We computed the band gaps of 6 crystals that contain potassium at the LDA level in VASP 6.6.1, and the table gathers the values. We used structures that had previously been relaxed with HSE06. The mean atomic mass needs no calculation beyond the formula of each crystal.

```
crystal     structure  band gap (eV)  mean atomic mass (u)
K2MoO4         spinel          4.672                    34
K2S3           Cmc2_1          1.212                    35
KNbO3             R3m          2.458                    36
RbK2Nb3O9        P3m1          2.574                    39
Rb2KNb3O9        P3m1          2.675                    42
K2Ge2Pb2O7        P-3          3.035                    58
```

Comparing the mean atomic mass with the band gap, no clear trend emerges across these crystals.